Below are the formation energy and volume per atom for 9 crystals that contain sulfur. I obtained every value from optB88-vdW calculations run in SIESTA.

\begin{tabular}{lrrr}
\hline
crystal & structure & formation energy (eV/atom) & volume per atom (Å³) \\
\hline
SrZnSO & Cmcm & -2.1035 & 18.0 \\
TaCrS4 & P-6m2 & -1.0655 & 18.2 \\
TiMoS4 & P-6m2 & -1.3793 & 18.8 \\
Hf3As2S3 & P-62m & -1.2656 & 20.7 \\
Zn2SeS & Ima2 & -0.8868 & 21.5 \\
MnBiS3 & C2/m & -0.6490 & 22.3 \\
Na2LiBi3S6 & C2/m & -0.9849 & 23.8 \\
GeSb2S4 & R3m & -0.4162 & 24.3 \\
Ga3InSeS3 & P3m1 & -0.7154 & 24.6 \\
\hline
\end{tabular}

The volume per atom ranges from 18.0 Å³ for SrZnSO to 24.6 Å³ for Ga3InSeS3. On the whole, a higher formation energy is mostly found in the crystals whose volume per atom is larger.

The trend does not hold for TiMoS4 and TaCrS4. Although the volume per atom of TiMoS4 is larger (18.8 Å³ compared with 18.2 Å³), its formation energy of -1.3793 eV/atom is lower than the -1.0655 eV/atom of TaCrS4. SrZnSO and TaCrS4 have nearly the same volume per atom (18.0 Å³ and 18.2 Å³), yet their formation energy differs clearly, at -2.1035 eV/atom against -1.0655 eV/atom.